Films that contain gallium: calculated ionisation energy and band gap

The table below lists the ionisation energy and band gap of 14 films that contain gallium, calculated with PBEsol in Quantum ESPRESSO.

```
crystal            crystal structure                    film  ionisation energy (eV)  band gap (eV)
GaInAsN(11-20)                     –  7 Å, As at the surface                    4.55          0.185
Ga4C3(11-20)                    R-3m                   8.4 Å                    4.57          0.395
AlGaSbP(11-20)                  P3m1                  16.4 Å                    4.58          0.384
Ga2In3As2P3(010)                Imm2                   8.2 Å                    4.92          0.839
Ga3In2As5(11-20)                 R3m                   8.2 Å                    4.96          0.998
GaIn4Sb2P3(11-20)                R3m                   6.4 Å                    4.99          0.368
GaP(10-10)                         –  10 Å, P at the surface                    5.24          1.307
AlGa3As2P2(010)                   Cm                   7.9 Å                    5.26          1.051
Al2GaN3(100)                  Cmc2_1                   4.7 Å                    5.51          1.825
Al2GaP2N(11-20)                 P3m1                   7.3 Å                    5.63          1.368
GaIn3P4(010)                      Cm                   4.1 Å                    5.65          1.928
Al4GaP5(11-20)                   R3m                   7.7 Å                    5.69          1.245
Ga5InN6(10-10)                  P31m                   4.9 Å                    5.82          1.200
Al3GaO6(0001)                      –  9 Å, Ga at the surface                    6.37          3.953
```

By and large, band gap increases along with ionisation energy across these crystals. Compare Ga5InN6(10-10) with Al2GaN3(100). The ionisation energy of Ga5InN6(10-10) is higher (5.82 eV against 5.51 eV), yet its band gap (1.200 eV) is smaller than that of Al2GaN3(100) (1.825 eV). Averaged over the 4 crystals that contain arsenic, the ionisation energy is 4.92 eV, against 5.41 eV for the rest.